Zinc vacancies in crystals that contain sulfur: maximum shift of a host atom and outward shift of the neighbours

We calculate the maximum shift of a host atom and outward shift of the neighbours of 9 zinc vacancies in crystals that contain sulfur with SevenNet-l3i5 in SevenNet, and the following table reports the results.

| crystal | crystal structure | defect | max. shift of a host atom (Å) | mean outward shift of neighbours (Å) |
|---|---|---|---|---|
| Zn2SeS | P3m1 | Zn vacancy (next to 1 S and 3 Se), −3% biaxial strain in the (0001) plane, cell of 35 atoms | 0.351 | −0.260 |
| Zn2Cd2TeS3 | Pmm2 | Zn vacancy (next to 2 S and 2 Te), cell of 31 atoms | 0.294 | −0.117 |
| Zn4SeS3 | P3m1 | Zn vacancy (site 2 of 4), cell of 31 atoms | 0.179 | −0.112 |
| ZnS | wurtzite | Zn vacancy, cell of 35 atoms | 0.089 | −0.081 |
| Zn4TeSeS2 | Pm | Zn vacancy (site 2 of 4), cell of 31 atoms | 0.325 | −0.079 |
| Zn5Se2S3 | Cm | Zn vacancy (site 5 of 5), cell of 29 atoms | 0.115 | 0.006 |
| ZnSnS3 | R3c | Zn vacancy, cell of 29 atoms | 0.222 | 0.024 |
| ZnHgS2 | P3m1 | Zn vacancy (site 3 of 3), cell of 35 atoms | 0.137 | 0.041 |
| Na2ZnS2 | Ibam | Zn vacancy, cell of 29 atoms | 0.834 | 0.193 |

The data reveal no systematic link between the outward shift of the neighbours and the maximum shift of a host atom. The Zn vacancy in Na2ZnS2 shows the largest outward shift of the neighbours in the table (0.193 Å), while the Zn vacancy in Zn2SeS shows the smallest (−0.260 Å). The 4 crystals that contain selenium have a mean outward shift of the neighbours of −0.111 Å, the others one of 0.012 Å.